# Computed minimum direct gap and minimum optical phonon frequency of crystals that contain bromine

The table lists the minimum direct gap and minimum optical phonon frequency of 6 crystals that contain bromine, calculated with optB88-vdW in SIESTA.

| crystal | minimum direct gap (eV) | min. optical phonon at Γ (cm⁻¹) |
|---|---|---|
| InCuBr4 (C2/m) | 0.4 | 37 |
| Ca2H2BrCl (P4mm) | 4.1 | 110 |
| TaSbBr8 (P2/m) | 0.5 | −30 |
| Y3C2Br (P-3m1) | 0.3 | −52 |
| BaBrF (P4/nmm) | 5.2 | 74 |
| CuBr (P4/nmm) | 1.1 | 62 |

Crystals with a larger minimum direct gap tend to have a higher minimum optical phonon frequency as well. The trend does not hold for TaSbBr8 and InCuBr4. Although the minimum direct gap of TaSbBr8 is larger (0.5 eV compared with 0.4 eV), its minimum optical phonon frequency is lower, at −30 cm⁻¹ against 37 cm⁻¹. The minimum optical phonon frequency is highest for Ca2H2BrCl (110 cm⁻¹) and lowest for Y3C2Br (−52 cm⁻¹). Negative entries in the table denote imaginary phonon frequencies, which indicate that the structure is not stable in this form.